## Calculated longitudinal speed of sound, formation energy, Debye temperature and Poisson's ratio across crystals that contain zirconium

The table below lists longitudinal speed of sound, formation energy, Debye temperature and Poisson's ratio for 9 crystals that contain zirconium, all calculated with MACE-MPA-0 in MACE 0.3.16.

| crystal | longitudinal speed of sound (km/s) | formation energy (eV/atom) | elastic Debye temperature (K) | Poisson's ratio |
|---|---|---|---|---|
| Zr3HfS8 (Pm) | 4.982 | -1.49 | 323 | 0.297 |
| Zr4TeS3O4 (R3) | 5.547 | -2.39 | 356 | 0.345 |
| ZrHfSi2Ge2 (C2) | 5.544 | -0.48 | 418 | 0.236 |
| ZrTiPb2O6 (P4/mmm) | 5.872 | -2.47 | 440 | 0.295 |
| ZrHfCoNi3Si4 (P2) | 6.088 | -0.79 | 465 | 0.283 |
| ZrHf3O8 (Cmmm) | 6.456 | -3.61 | 495 | 0.293 |
| Ba4ZrHfTi2O12 (I4/mmm) | 6.657 | -3.32 | 526 | 0.248 |
| ZrHf2Ti3N6 (Cm) | 7.108 | -1.76 | 585 | 0.284 |
| ZrHfTi4N6 (Cm) | 7.620 | -1.75 | 645 | 0.273 |

At one end of the Debye temperature range we find ZrHfTi4N6 with 645 K, and at the other end Zr3HfS8 with 323 K. On the whole, the Debye temperature follows the longitudinal speed of sound: a crystal with a higher longitudinal speed of sound usually has a higher Debye temperature.

The tendency does not hold for Zr4TeS3O4 and ZrHfSi2Ge2. The longitudinal speed of sound is 5.547 km/s for Zr4TeS3O4 and 5.544 km/s for ZrHfSi2Ge2, while the Debye temperature is 356 K and 418 K respectively, so the Debye temperature of Zr4TeS3O4 is lower. Among the crystals that contain titanium, 4 in number, the mean Debye temperature is 549 K. For the other crystals it is 411 K.